**Ionisation energy and electron affinity for a set of films with (010) faces that contain phosphorus**

PBE calculations performed in GPAW provide the ionisation energy and electron affinity of the 7 films with (010) faces that contain phosphorus collected here. The crystal structures used here had previously been relaxed with PBEsol.

\begin{tabular}{lrrrr}
\hline
crystal & crystal structure & film & ionisation energy (eV) & electron affinity (eV) \\
\hline
AlGa2AsP2(010) & Cm & 3.9 Å & 5.60 & 3.714 \\
Al3AsP2(010) & Imm2 & 5.9 Å & 5.22 & 5.074 \\
MgSiP2(010) & Pna2\_1 & 12.1 Å & 5.62 & 3.933 \\
GaInAsP(010) & Cm & 4.1 Å & 5.18 & 3.448 \\
Al2In3As2P3(010) & Cm & 8.2 Å & 5.18 & 3.865 \\
GaIn2AsP2(010) & Imm2 & 6.1 Å & 4.88 & 4.438 \\
AlGaInP3(010) & Cm & 7.9 Å & 5.48 & 4.112 \\
\hline
\end{tabular}

MgSiP2(010) and GaIn2AsP2(010) mark the two ends of the ionisation energy range, at 5.62 eV and 4.88 eV respectively. Within this set, the electron affinity gives no useful indication of the ionisation energy. The mean ionisation energy is 5.18 eV for the 4 crystals that contain indium and 5.48 eV for all other crystals in the table.